### On the band gap, volume per atom and lattice parameter b of crystals of space group I2_12_12_1

For 7 crystals of space group I2_12_12_1, the band gap, volume per atom and lattice parameter b were calculated with PBEsol, using Quantum ESPRESSO. The results are collected in the following table.

\begin{tabular}{lrrr}
\hline
crystal & band gap (eV) & volume per atom (Å³) & b (Å) \\
\hline
SiC & 0.00 & 10.84 & 4.487 \\
SiGePbC & 0.00 & 18.85 & 5.499 \\
TiSeS & 0.97 & 25.59 & 5.515 \\
SiGe & 0.33 & 21.28 & 5.543 \\
LaTiNO2 & 1.29 & 12.08 & 5.605 \\
LaHfNO2 & 2.44 & 13.70 & 5.836 \\
LaZrNO2 & 2.20 & 13.90 & 5.854 \\
\hline
\end{tabular}

Where the band gap was larger, the lattice parameter b was mostly larger too. This did not hold for TiSeS and SiGe. The band gap of TiSeS was larger (0.97 eV against 0.33 eV), while its lattice parameter b was smaller (5.515 Å against 5.543 Å).

The band gaps from PBEsol were expected to lie below measured ones, as is usual for this method.